**Volume per atom, Young's modulus and elastic constant C12 of crystals that contain boron: calculated values**

The table lists the volume per atom, Young's modulus and elastic constant C12 of 9 crystals that contain boron, which I calculated with SevenNet-l3i5 in SevenNet 0.13.0.

| crystal | structure | volume per atom (Å³) | Young's modulus (GPa) | C12 (GPa) |
|---|---|---|---|---|
| AlBSbAs | R3m | 21.2 | 80 | 40.9 |
| AlB6Sb7 | R3 | 20.0 | 117 | 42.5 |
| LiSiBS4 | I-4 | 18.6 | 62 | 17.2 |
| TmAg2B2C | I4/mmm | 13.8 | 61 | 123.4 |
| W5SiB2 | I4/mcm | 12.9 | 275 | 255.3 |
| MnFeW4B4 | P4/m | 10.6 | 286 | 250.5 |
| TiMo2B6 | R-3m | 8.7 | 239 | 245.0 |
| VCoB2 | I-4m2 | 8.5 | 324 | 174.9 |
| InB3N4 | P3m1 | 8.0 | 310 | 107.6 |

Of all entries, AlBSbAs shows the largest volume per atom, at 21.2 Å³, while the smallest volume per atom belongs to InB3N4, at 8.0 Å³. In general, where the Young's modulus is higher, the volume per atom tends to be smaller. AlBSbAs and TmAg2B2C go against this. AlBSbAs has the higher Young's modulus of the two (80 GPa against 61 GPa), but its volume per atom of 21.2 Å³ is larger than the 13.8 Å³ of TmAg2B2C.